# Formation energy, density and lattice parameter c, calculated for crystals of space group C2

The table lists the formation energy, density and lattice parameter c of 8 crystals of space group C2, calculated with WC in GPAW 26.7.0.

| crystal | formation energy (eV/atom) | density (g/cm³) | c (Å) |
|---|---|---|---|
| ScPSe2S2 | -0.7637 | 3.46 | 6.103 |
| Cd2Sn2AsP3 | -0.0961 | 5.10 | 5.950 |
| Cd2Ge2AsP3 | -0.0884 | 4.89 | 5.791 |
| Li2Ga2Se3S | -0.9191 | 3.90 | 5.768 |
| Li2Ga2SeS3 | -0.9937 | 3.27 | 5.707 |
| AlPSe2S2 | -0.4621 | 3.27 | 5.574 |
| Si2GeO6 | -2.3722 | 3.16 | 5.526 |
| GaPSe2S2 | -0.3357 | 3.76 | 5.521 |

Of all the entries, Cd2Sn2AsP3 has the highest density, at 5.10 g/cm³. The lowest density, 3.16 g/cm³, is found for Si2GeO6. As a tendency, a higher formation energy goes with a higher density. AlPSe2S2 and Li2Ga2Se3S run against this: AlPSe2S2 has the higher formation energy (-0.4621 eV/atom against -0.9191 eV/atom), yet its density is lower, 3.27 g/cm³ against 3.90 g/cm³. Averaged over the 5 crystals that contain sulfur, the density is 3.53 g/cm³. The remaining crystals average 4.38 g/cm³.